Each row gives maximum atomic spin moment and gap between filled and empty levels for one of 6 point defects in crystals that contain scandium. The numbers were calculated with HSE03, using VASP 6.6.1. Before these calculations, all structures had been relaxed with PBE.

```
crystal	crystal structure	defect	max. spin moment of an atom (μB)	gap between filled and empty levels (eV)
ScAl5N6	R3	S-doped, cell of 24 atoms	0.210	0.0
ScAl2N3	P-3m1	C-doped, cell of 36 atoms	0.311	0.0
ScAlN2	P3m1	S-doped, cell of 36 atoms	0.182	0.0
ScTaO4	Cmmm	Sc-on-Ta antisite, cell of 24 atoms	0.355	0.1
ScAlO3	R3c	Al vacancy, cell of 39 atoms	0.529	0.9
Sc2Br3F3	–	Te-doped, sheet, cell of 32 atoms	0.471	1.5
```

3 crystals in the table contain nitrogen. Their mean gap between filled and empty levels is 0.0 eV, compared with 0.8 eV for the remaining ones. On the whole, the gap between filled and empty levels is larger in crystals whose maximum atomic spin moment is larger. The Al vacancy in ScAlO3 breaks the pattern when set beside Te-doped Sc2Br3F3. Its maximum atomic spin moment is larger (0.529 μB against 0.471 μB). Its gap between filled and empty levels, however, is smaller (0.9 eV against 1.5 eV).